Crystals that contain yttrium compared by minimum direct gaps

I calculated the minimum direct gaps for 16 crystals that contain yttrium with HSE06, using the unnamed code, and put the results in the table below. For the geometries, I used structures that had already been relaxed with PBEsol, a different method. The mean atomic mass doesn't come out of the calculations at all. It is fixed by the formula.

| crystal | structure | mean atomic mass (u) | minimum direct gap (eV) |
|---|---|---|---|
| LaYO3 | R3c | 55 | 6.0 |
| Y2O3 | C2/m | 45 | 5.9 |
| YScTa2O8 | Cm | 52 | 5.5 |
| YScAl2O6 | I-42m | 28 | 4.7 |
| YTaO4 | P-4m2 | 56 | 4.4 |
| YNbO4 | P-4m2 | 41 | 3.5 |
| YAl2InN4 | P-42m | 39 | 3.1 |
| YSc2In2N5 | R-3m | 48 | 3.0 |
| YAl3In2N6 | P3m1 | 40 | 2.8 |
| YBi2ClO4 | P4/mmm | 76 | 2.7 |
| Y2ScGaN4 | R3m | 44 | 2.4 |
| Y2GaInN4 | R3m | 52 | 2.3 |
| Y3AlN4 | R-3m | 44 | 2.2 |
| YSc2InN4 | I-4m2 | 44 | 1.8 |
| Y3Sc4GaN8 | Pmmm | 39 | 1.1 |
| YPtSb | half-Heusler | 135 | 1.0 |

LaYO3 has the largest minimum direct gap in the table (6.0 eV), and YPtSb has the smallest minimum direct gap (1.0 eV). There's no clear trend linking the mean atomic mass to the minimum direct gap among these crystals.